Calculated mean nearest-neighbour distance and surface energy for films with (100) faces

Below are the mean nearest-neighbour distance and surface energy of 19 films with (100) faces, all computed with MACE-MPA-0 using MACE 0.3.16.

```
crystal          crystal structure    film  mean nearest-neighbour distance (Å)  surface energy (J/m²)
Tl2CdGeTe4(100)              I-42m   4.2 Å                                2.938                   0.10
Cd2SeS(100)                 Pmn2_1   6.3 Å                                2.554                   0.32
ZnCd2SeS2(100)                Imm2   6.1 Å                                2.423                   0.36
La4InTe3(100)               I4/mmm   9.6 Å                                3.186                   0.46
In2O3(100)                    C2/m   6.4 Å                                2.100                   0.50
NbVO4(100)                    Imm2   8.0 Å                                1.874                   0.51
TiO2(100)                 P4_2/mnm   9.3 Å                                1.857                   0.56
Al2GaAs3(100)                 Imm2   4.0 Å                                2.439                   0.60
LiBeAs(100)                 P4/nmm   7.5 Å                                2.364                   0.63
ZrHfO4(100)                   Cmmm  10.4 Å                                2.039                   0.96
FeSeS(100)                  Pmn2_1   5.2 Å                                2.183                   0.98
LaCoSi(100)                 P4/nmm   8.0 Å                                2.464                   1.10
Fe2As(100)                  P4/nmm   9.2 Å                                2.433                   1.15
BaSrHf2O6(100)               I-42m   8.7 Å                                2.145                   1.20
ZrTiSi2(100)                Pmn2_1   3.7 Å                                2.552                   1.85
Co2Cu(100)                    C2/m   9.0 Å                                2.436                   2.00
HfTiC(100)                    Cmmm  10.6 Å                                2.147                   2.01
TiSi(100)                     Pnma   6.5 Å                                2.434                   2.23
Ta8Pd(100)                  I4/mmm  19.3 Å                                2.825                   2.78
```

Ta8Pd(100) tops the table in surface energy with 2.78 J/m², while Tl2CdGeTe4(100) is at the bottom with 0.10 J/m². There is no clear link between surface energy and mean nearest-neighbour distance here. Mean surface energy: 0.26 J/m² for the 3 crystals that contain cadmium, 1.22 J/m² for the others.